Densities of states near the Fermi level of crystals of three elements from calculation

Calculations with FLEUR at the PBE level yielded the densities of states near the Fermi level reported below for 15 crystals of three elements. Prior to these calculations, all structures were relaxed with PBEsol. The mean atomic mass requires no calculation, as it is fixed by the chemical formula.

| crystal | structure | mean atomic mass (u) | DOS within 0.2 eV of the Fermi level (states/eV per atom) |
|---|---|---|---|
| YAuSn | P6_3mc | 134.86 | 0.145 |
| Ta4WC5 | R-3m | 96.77 | 0.339 |
| SrPd2As2 | P4/nmm | 90.06 | 0.492 |
| Ni2Pd4Ge3 | Amm2 | 84.55 | 0.329 |
| Al2CuIr | Cmme | 77.43 | 0.080 |
| Ni2Cu3Ag | Pm | 69.32 | 0.622 |
| VCoGe | P6_3/mmc | 60.84 | 1.020 |
| Al5CoRh4 | P4/m | 60.55 | 0.300 |
| Ti2Al5W | Pmm2 | 51.81 | 0.574 |
| TiNbS4 | Cmmm | 44.84 | 0.486 |
| Co3NiSi4 | R3 | 43.48 | 0.390 |
| Mg3InC | Pm-3m | 39.95 | 0.320 |
| CoNiSi4 | R-3m | 38.33 | 0.177 |
| CaPdH3 | cubic perovskite | 29.90 | 0.138 |
| LiAlSi | P4/nmm | 20.67 | 0.161 |

Among the crystals in the table, VCoGe has the highest density of states near the Fermi level (1.020 states/eV per atom), whereas Al2CuIr has the lowest (0.080 states/eV per atom). Within this table, the density of states near the Fermi level and the mean atomic mass show no clear relation to each other.